I computed lattice parameter c and mean nearest-neighbour distance for 6 crystals of space group P-31m with HSE06+D3, using VASP 6.6.1. The results are in the table. The mean atomic mass follows from the formula alone.

```
crystal   c (Å)  mean atomic mass (u)  mean nearest-neighbour distance (Å)
InSiTe3  7.3039                105.14                               2.5610
YSiTe3   7.4321                 99.96                               2.5872
ScSiTe3  7.2994                 91.17                               2.5509
Zr2PtS6  6.0918                 63.32                               2.4440
ScSiSe3  6.8725                 61.99                               2.3635
ScSiS3   6.5998                 33.84                               2.2305
```

The lattice parameter c is largest for YSiTe3, with 7.4321 Å, and smallest for Zr2PtS6, with 6.0918 Å. Where the mean nearest-neighbour distance is larger, the lattice parameter c is mostly larger as well. Compare Zr2PtS6 and ScSiSe3. The mean nearest-neighbour distance of Zr2PtS6 is larger (2.4440 Å against 2.3635 Å), but its lattice parameter c, 6.0918 Å, is smaller than that of ScSiSe3, 6.8725 Å.